## Calculated values of surface energy and mean nearest-neighbour distance for films with (100) faces

This brief records the surface energy and mean nearest-neighbour distance calculated for 20 films with (100) faces. All values came from MACE-MPA-0 calculations run in MACE.

```
crystal          crystal structure    film  surface energy (J/m²)  mean nearest-neighbour distance (Å)
TiO2(100)                 P4_2/mnm  13.9 Å                    0.6                                1.879
RuPbO4(100)                P-42_1m   4.7 Å                    0.3                                1.893
TiVO4(100)                    Cmmm   9.8 Å                    0.5                                1.893
YAl3N4(100)                   C2/m   4.9 Å                    1.9                                1.913
ScTaO4(100)                   Cmmm  13.4 Å                    1.5                                1.943
LaAlO3(100)                 I4/mcm   5.4 Å                    1.0                                1.955
TiCrSi2(100)                  Imm2   4.4 Å                    1.9                                2.385
LiBeAs(100)                 P4/nmm  11.2 Å                    0.6                                2.388
Ti2Ni2SiGe(100)             Pmn2_1   7.4 Å                    2.2                                2.389
GaInP2(100)                 Pmn2_1   8.0 Å                    0.6                                2.403
CeNi2Ge2(100)               I4/mmm   8.2 Å                    1.3                                2.470
Ni3Pd2(100)                   C2/m   3.7 Å                    1.8                                2.480
Al2GaSb2As(100)               Imm2   8.5 Å                    0.5                                2.536
Ga3In2Sb5(100)                Imm2   4.4 Å                    0.3                                2.685
GeSn(100)                     C2/m   5.4 Å                    0.4                                2.686
YTiGe(100)                  P4/nmm   4.0 Å                    1.3                                2.695
HfW(100)                      Cmmm   6.7 Å                    2.1                                2.736
CuAuSn8(100)                  C222  10.0 Å                    0.4                                2.738
La2CdRh2(100)               P4/mbm   7.6 Å                    0.9                                2.765
Ag3Sn(100)                    Pmmn   9.8 Å                    0.6                                2.989
```

The 3 crystals that contain nickel had a mean surface energy of 1.8 J/m². The others had a mean of 0.9 J/m². No clear relation between the surface energy and the mean nearest-neighbour distance appeared in this table.